Calculated elastic constant C33 and maximum zone-centre phonon frequency without LO shift of crystals that contain thallium

The table below lists the elastic constant C33 and maximum zone-centre phonon frequency without LO shift of 7 crystals that contain thallium, all calculated with MACE-MPA-0 in MACE.

```json
[
  {"crystal": "AlTlAsP (P3m1)", "C33 (GPa)": 107, "max. phonon at Γ, no LO shift (cm⁻¹)": 351.37},
  {"crystal": "TlCuC2O6 (R-3)", "C33 (GPa)": 75, "max. phonon at Γ, no LO shift (cm⁻¹)": 1296.06},
  {"crystal": "YTlSeS (R3m)", "C33 (GPa)": 64, "max. phonon at Γ, no LO shift (cm⁻¹)": 219.82},
  {"crystal": "Zn3Tl2TeN2 (P6/mmm)", "C33 (GPa)": 61, "max. phonon at Γ, no LO shift (cm⁻¹)": 788.75},
  {"crystal": "LiLa2ZnTl2 (P-6m2)", "C33 (GPa)": 42, "max. phonon at Γ, no LO shift (cm⁻¹)": 299.21},
  {"crystal": "Tl3BrCl2 (P-6m2)", "C33 (GPa)": 34, "max. phonon at Γ, no LO shift (cm⁻¹)": 179.76},
  {"crystal": "Cs4TlCl5 (I4)", "C33 (GPa)": 21, "max. phonon at Γ, no LO shift (cm⁻¹)": 120.06}
]
```

The elastic constant C33 and the maximum zone-centre phonon frequency without LO shift broadly rise together. Where the elastic constant C33 is higher, the maximum zone-centre phonon frequency without LO shift is usually higher too. The trend does not hold for every pair. For AlTlAsP the elastic constant C33 is 107 GPa, higher than the 75 GPa of TlCuC2O6, but the maximum zone-centre phonon frequency without LO shift of AlTlAsP is 351.37 cm⁻¹, which is lower than the 1296.06 cm⁻¹ found for TlCuC2O6.